Calculations with PBEsol in VASP 6.6.1 supply the elastic constant C33, minimum optical phonon frequency and longitudinal speed of sound of 11 crystals that contain oxygen, and the table collects the results.

| crystal | structure | C33 (GPa) | min. optical phonon at Γ (cm⁻¹) | longitudinal speed of sound (km/s) |
|---|---|---|---|---|
| AlGaO3 | R-3 | 398.32 | 177.4 | 8.57 |
| SrWO4 | I4_1/a | 104.24 | 67.3 | 4.22 |
| CdMoSiO6 | P312 | 149.62 | −39.2 | 6.23 |
| AlInCu2O4 | R-3m | 451.13 | 48.6 | 6.07 |
| MgPbO3 | R3c | 185.41 | 129.6 | 5.34 |
| Sc2SnPbO6 | R3 | 196.55 | 82.4 | 5.88 |
| ZrGe2O6 | P-31m | 308.92 | 173.4 | 8.09 |
| LuYO3 | R32 | 190.29 | 131.8 | 5.73 |
| ZrHfN2O | I4mm | 278.28 | 166.7 | 6.02 |
| Ba2ZrPbO6 | P4/mmm | 272.42 | 68.5 | 5.84 |
| LuGaIn2O6 | P-6m2 | 240.90 | 54.3 | 5.66 |

Of all the crystals in the table, AlGaO3 has the highest longitudinal speed of sound, at 8.57 km/s, whereas SrWO4 has the lowest longitudinal speed of sound, at 4.22 km/s. Crystals with a higher longitudinal speed of sound tend to have a higher elastic constant C33 as well, although this is a tendency rather than a strict rule. A counterexample is provided by CdMoSiO6, whose longitudinal speed of sound of 6.23 km/s is higher than the 5.84 km/s of Ba2ZrPbO6, while its elastic constant C33 (149.62 GPa) is nevertheless lower than the 272.42 GPa of Ba2ZrPbO6. A further exception is ZrGe2O6: its longitudinal speed of sound of 8.09 km/s is higher than the 6.07 km/s of AlInCu2O4, yet its elastic constant C33, 308.92 GPa, is lower than that of AlInCu2O4, 451.13 GPa. AlInCu2O4 and ZrHfN2O have nearly the same longitudinal speed of sound, 6.07 km/s and 6.02 km/s, yet their elastic constant C33 differs clearly, at 451.13 GPa and 278.28 GPa respectively. By convention, imaginary phonon frequencies are written in the table as negative numbers, and a structure that has them is not stable in the form shown.